### Calculated minimum direct gaps for crystals that contain gallium

The table lists minimum direct gaps for 19 crystals that contain gallium, calculated with HSE06@PBE in GPAW. Before the calculations, each structure was relaxed using PBEsol. The mean atomic mass is not a calculated result. It follows from the formula.

| crystal | structure | minimum direct gap (eV) | mean atomic mass (u) |
|---|---|---|---|
| Li2AlGaO4 | Pc | 5.864 | 22 |
| Al2Ga2GeO8 | Cm | 4.878 | 30 |
| GaBN2 | R3m | 4.772 | 27 |
| GaAl3N4 | P3m1 | 4.711 | 26 |
| Al2GaN3 | Cm | 4.660 | 28 |
| YAl2GaN4 | P-42m | 3.790 | 34 |
| GaBiO3 | R-3c | 3.772 | 65 |
| Ba2TaGaO6 | P4/mmm | 3.538 | 62 |
| YGaN2 | P-4m2 | 2.968 | 47 |
| AlGa5P6 | Pm | 2.279 | 47 |
| Ga3InN4 | P-43m | 2.133 | 48 |
| Ga4InBN6 | P3m1 | 2.009 | 41 |
| AlGa2In2N5 | Imm2 | 1.999 | 47 |
| Y5GaN6 | P-6m2 | 1.944 | 50 |
| Ga4As3P | Cm | 1.505 | 67 |
| Ga3NO3 | P6_3/m | 1.444 | 39 |
| AlGa5As6 | Cm | 1.337 | 69 |
| AlGa5P4N2 | Cm | 1.090 | 44 |
| AlGaSbAs | P3m1 | 0.886 | 73 |

Crystals with a larger minimum direct gap mostly have a lower mean atomic mass. The trend breaks for GaBiO3 and Ga3NO3. Although the minimum direct gap of GaBiO3 is larger, at 3.772 eV against 1.444 eV, its mean atomic mass of 65 u is higher than the 39 u of Ga3NO3. Another case is Ba2TaGaO6 against AlGa5P4N2. The minimum direct gap is 3.538 eV for Ba2TaGaO6 and 1.090 eV for AlGa5P4N2, so Ba2TaGaO6 has the larger minimum direct gap. Its mean atomic mass, however, is higher, at 62 u compared with 44 u for AlGa5P4N2. Li2AlGaO4 has the largest minimum direct gap in the table, 5.864 eV, and AlGaSbAs the smallest, 0.886 eV. Mean minimum direct gap: 1.243 eV for the 3 entries that contain arsenic, 3.241 eV for the rest. YAl2GaN4 and GaBiO3 have nearly the same minimum direct gap, 3.790 eV and 3.772 eV, but clearly different mean atomic masses, 34 u and 65 u.